Density of states near the Fermi level and work function of films that contain zirconium

We ran r2SCAN calculations in VASP 6.6.1 for 10 films that contain zirconium. The table shows the resulting density of states near the Fermi level and work function. We did not relax the structures with the same method. The relaxation was done before, with PBEsol.

| crystal | crystal structure | film | DOS within 0.2 eV of the Fermi level (states/eV per atom) | work function (eV) |
|---|---|---|---|---|
| Zr2AsN(110) | – | 8 Å, As at the surface | 0.5 | 3.444 |
| ZrAl3(100) | I4/mmm | 10.0 Å | 0.4 | 4.333 |
| LiZr(100) | P4/nmm | 7.5 Å | 0.9 | 3.034 |
| ZrHf3CN(010) | Amm2 | 7.5 Å | 0.7 | 3.472 |
| Zr2Pd(100) | I4/mmm | 8.3 Å | 0.9 | 3.593 |
| Zr2Ni(101) | I4/mcm | 4.0 Å | 1.1 | 3.567 |
| Zr2Ti2NbN5(100) | C2/m | 17.9 Å | 0.4 | 3.675 |
| ZrAuPd(110) | – | 10 Å, Pd at the surface | 0.5 | 4.154 |
| Zr2Fe(101) | I4/mcm | 10.4 Å | 1.0 | 3.789 |
| ZrAg(001) | P4/nmm | 13.1 Å | 1.0 | 4.030 |

Take the 3 crystals that contain nitrogen. On average, their density of states near the Fermi level is 0.5 states/eV per atom. The other crystals average 0.8 states/eV per atom. Knowing the work function of a crystal in this table does not help you guess its density of states near the Fermi level.